Calculated formation energy, maximum zone-centre phonon frequency without LO shift and elastic constant C33 for crystals of space group P6_3mc

Below are 10 crystals of space group P6_3mc. For each, formation energy, maximum zone-centre phonon frequency without LO shift and elastic constant C33 were computed with PBEsol in the unnamed plane-wave code.

| crystal | formation energy (eV/atom) | max. phonon at Γ, no LO shift (cm⁻¹) | C33 (GPa) |
|---|---|---|---|
| ZrSiC2 | −0.002 | 821.1 | 251.2 |
| MoSiC2 | 0.279 | 776.6 | 454.6 |
| YAlCO | −1.691 | 771.5 | 272.0 |
| WMo3N4 | −0.558 | 658.2 | 800.2 |
| YGaCO | −1.389 | 643.0 | 254.0 |
| YInCO | −1.167 | 562.3 | 219.8 |
| AlGaInAs3 | −0.280 | 361.2 | 136.9 |
| AlGaInSb3 | −0.072 | 309.9 | 98.8 |
| NaCdP | −0.250 | 277.4 | 37.0 |
| Zn3PbTe4 | −0.268 | 177.6 | 63.2 |

- Crystals with a higher elastic constant C33 tend to have a higher maximum zone-centre phonon frequency without LO shift.
- WMo3N4 breaks the tendency. With 800.2 GPa, its elastic constant C33 is higher than the 251.2 GPa of ZrSiC2. Its maximum zone-centre phonon frequency without LO shift of 658.2 cm⁻¹ is lower than the 821.1 cm⁻¹ of ZrSiC2.
- The highest elastic constant C33 belongs to WMo3N4 (800.2 GPa), and the lowest elastic constant C33 to NaCdP (37.0 GPa).
- Replacing one element by the next in its group gives YAlCO 272.0 GPa, YGaCO 254.0 GPa, YInCO 219.8 GPa. The elastic constant C33 decreases each time.